The table lists 6 films with (10-11) faces that contain nickel with their density of states near the Fermi level, net spin moment per atom and mean nearest-neighbour distance. All values were calculated with PBEsol in the unnamed code.

| crystal | crystal structure | film | DOS within 0.2 eV of the Fermi level (states/eV per atom) | net moment per atom (μB) | mean nearest-neighbour distance (Å) |
|---|---|---|---|---|---|
| Ni(10-11) | R-3m | 10.5 Å | 1.8 | 0.7 | 2.4121 |
| Ni4Pd(10-11) | R-3m | 8.8 Å | 1.6 | 0.6 | 2.4043 |
| Ni3Au2(10-11) | R-3m | 9.4 Å | 1.4 | 0.3 | 2.4681 |
| Fe2Ni3(10-11) | R-3m | 4.3 Å | 1.3 | 1.5 | 2.3151 |
| Co2Ni2Cu(10-11) | R-3m | 6.4 Å | 1.3 | 1.0 | 2.3711 |
| FeNi2Pt2(10-11) | R-3m | 9.1 Å | 1.3 | 0.9 | 2.4585 |

The mean nearest-neighbour distance and the net spin moment per atom tend to move in opposite ways. A larger mean nearest-neighbour distance usually comes with a smaller net spin moment per atom. Ni4Pd(10-11) and FeNi2Pt2(10-11) are a counterexample. With 2.4585 Å against 2.4043 Å, FeNi2Pt2(10-11) has the larger mean nearest-neighbour distance. But its net spin moment per atom is larger: 0.9 μB, against 0.6 μB for Ni4Pd(10-11).